Computed formation energy and volume per atom, crystals that contain bismuth

Calculated formation energy and volume per atom for 11 crystals that contain bismuth are tabulated here. Method: LDA, program: VASP 6.6.1. Mean atomic mass comes from the formula alone, not from the calculations.

\begin{tabular}{lrrrr}
\hline
crystal & structure & formation energy (eV/atom) & mean atomic mass (u) & volume per atom (Å³) \\
\hline
BiClO & P4/nmm & -1.57 & 87 & 17.748 \\
SnBiSbTe4 & R3m & -0.20 & 137 & 31.491 \\
Ag2BiPO6 & R3 & -1.21 & 55 & 12.125 \\
GeBiSbS4 & I-4m2 & -0.30 & 76 & 22.872 \\
AlBiO3 & R3c & -2.53 & 57 & 10.685 \\
Ba2ScBiO6 & P4/mmm & -2.75 & 62 & 14.568 \\
HgBi3 & Cu3Au type & 0.10 & 207 & 28.069 \\
AlBiTeO2 & I4mm & -1.54 & 79 & 17.210 \\
AlBiO3 & cubic perovskite & -2.46 & 57 & 10.342 \\
Bi2SbS3 & P-3m1 & -0.21 & 106 & 23.007 \\
LaAl2BiO6 & P4/nbm & -3.14 & 50 & 10.473 \\
\hline
\end{tabular}

The volume per atom ranges from 10.342 Å³ for AlBiO3 (cubic perovskite) to 31.491 Å³ for SnBiSbTe4. As a rule, though not without exceptions, a crystal with a higher mean atomic mass also has a larger volume per atom. The comparison between AlBiO3 (cubic perovskite) and Ag2BiPO6 breaks the pattern. The mean atomic mass is 57 u for AlBiO3 (cubic perovskite) and 55 u for Ag2BiPO6, but the volume per atom of AlBiO3 (cubic perovskite), 10.342 Å³, is smaller than the 12.125 Å³ found for Ag2BiPO6. Caveat: the calculations say nothing on whether all these crystals can be made, and some are paper crystals only.